Table of minimum direct gaps for crystals of three elements

The table lists the minimum direct gaps of 8 crystals of three elements, calculated with vdW-DF-C09 in SIESTA. The atomic positions and cell shapes come from an earlier relaxation with PBE. Mean atomic masses are derived from the formulas, not from the calculations.

```
crystal   structure  minimum direct gap (eV)  mean atomic mass (u)
AlGaS3         C2/m                      1.4                 38.58
Ga5As3P2      I-4m2                      0.6                 63.53
ZnSiO3         Ibam                      3.5                 28.29
TaBiO4        P-4m2                      1.4                 75.65
NbBiO4        P-4m2                      0.9                 60.98
AlGaO3           Cm                      3.0                 28.94
LuScO3       I4/mcm                      0.7                 53.58
ZrTiO4         P2/c                      2.8                 33.85
```

- No crystal in the table exceeds ZnSiO3 in minimum direct gap (3.5 eV), and none falls below Ga5As3P2 (0.6 eV).
- A higher mean atomic mass mostly goes with a smaller minimum direct gap in these crystals.
- Counter to this, TaBiO4 combines a higher mean atomic mass than LuScO3 (75.65 u against 53.58 u) with a larger minimum direct gap (1.4 eV against 0.7 eV).